All values below come from PET-OMat-S calculations in UPET and give the distance to the site's neighbours, substitution energy and change in volume per atom of 15 tin-doped crystals.

```
crystal     crystal structure                      defect  mean distance to neighbours (Å)  substitution energy (eV)  change in volume (%)
Ag3SbS3                   R3c  Sn-doped, cell of 42 atoms                           2.5880                     0.015                 -0.66
AlBSb2                   P3m1  Sn-doped, cell of 36 atoms                           2.4713                     0.034                 -0.49
InPd3                  I4/mmm  Sn-doped, cell of 32 atoms                           2.8549                    -0.215                 -0.02
KNa3Al2In2              P-4m2  Sn-doped, cell of 32 atoms                           3.2641                    -0.235                  0.63
Ti2Ga                P6_3/mmc  Sn-doped, cell of 36 atoms                           2.8846                     0.329                  1.12
Sc2AlGaO6                  R3  Sn-doped, cell of 40 atoms                           2.0929                     1.460                  1.38
Sc2GaInO6                  R3  Sn-doped, cell of 40 atoms                           2.1026                     0.986                  1.39
MnGa4                   Im-3m  Sn-doped, cell of 30 atoms                           2.5162                     0.760                  1.41
AlAgTe2                   R3m  Sn-doped, cell of 28 atoms                           3.0978                     0.087                  1.70
Al5InN6                    Cm  Sn-doped, cell of 36 atoms                           2.0838                     3.867                  1.96
Na3AsS4                 I-43m  Sn-doped, cell of 32 atoms                           2.4198                     0.111                  2.03
CdGeP2                  I-42d  Sn-doped, cell of 32 atoms                           2.6891                     1.248                  2.41
Be2SiGeP4                 I-4  Sn-doped, cell of 32 atoms                           2.4878                     2.304                  2.44
WSi2                   I4/mmm  Sn-doped, cell of 27 atoms                           2.7169                     2.236                  2.57
MgAl2O4                   R3m  Sn-doped, cell of 28 atoms                           2.1089                     4.655                  5.11
```

The largest change in volume per atom belongs to Sn-doped MgAl2O4 (5.11 %), the smallest to Sn-doped Ag3SbS3 (-0.66 %). Across the table, substitution energies and changes in volume per atom mostly rise together. Compare Sn-doped Sc2AlGaO6 with Sn-doped Na3AsS4: the substitution energy of Sn-doped Sc2AlGaO6 is higher at 1.460 eV (against 0.111 eV), but its change in volume per atom of 1.38 % is smaller than the 2.03 % of Sn-doped Na3AsS4. Averaged over the 3 crystals that contain oxygen, the change in volume per atom is 2.63 %. The others average 1.26 %.

These are neutral defects. Their energies count atoms as exchanged with the pure elements.